**Calculated elastic constant C44, elastic constant C13 and volume per atom of crystals that contain nickel**

The following elastic constant C44, elastic constant C13 and volume per atom of 12 crystals that contain nickel come from calculations I ran in VASP with PBE.

\begin{tabular}{lrrr}
\hline
crystal & C44 (GPa) & C13 (GPa) & volume per atom (Å³) \\
\hline
AlNiCu (P3m1) & 51.13 & 85 & 12.569 \\
CeNi2SiGe (I4mm) & 52.69 & 95 & 16.137 \\
TaNi2Ru (P4/mmm) & 147.45 & 173 & 13.217 \\
LuY2Ni3Sb3 (P3m1) & 63.60 & 60 & 21.144 \\
Al2NiRh (P4/mmm) & 112.36 & 149 & 12.857 \\
Al3Ni2Rh (P4/mmm) & 111.19 & 142 & 12.609 \\
ZnNi (P4/mmm) & 103.57 & 134 & 12.098 \\
MnFeNi (I4mm) & 89.88 & 139 & 11.087 \\
Ti3NiPt2Ge3 (I-4m2) & 83.79 & 121 & 17.018 \\
FeNi2 (I4/mmm) & 123.14 & 149 & 11.154 \\
ZrNiMoSi2 (I-4m2) & 61.11 & 147 & 15.420 \\
Fe2Ni (I4/mmm) & 82.81 & 131 & 11.435 \\
\hline
\end{tabular}

The elastic constant C44 ranges from 51.13 GPa for AlNiCu to 147.45 GPa for TaNi2Ru. I see a general tendency for elastic constant C44 and elastic constant C13 to increase together. The tendency does not hold for ZnNi and ZrNiMoSi2. Although ZnNi has the higher elastic constant C44, 103.57 GPa compared with 61.11 GPa, its elastic constant C13 of 134 GPa is lower than the 147 GPa of ZrNiMoSi2.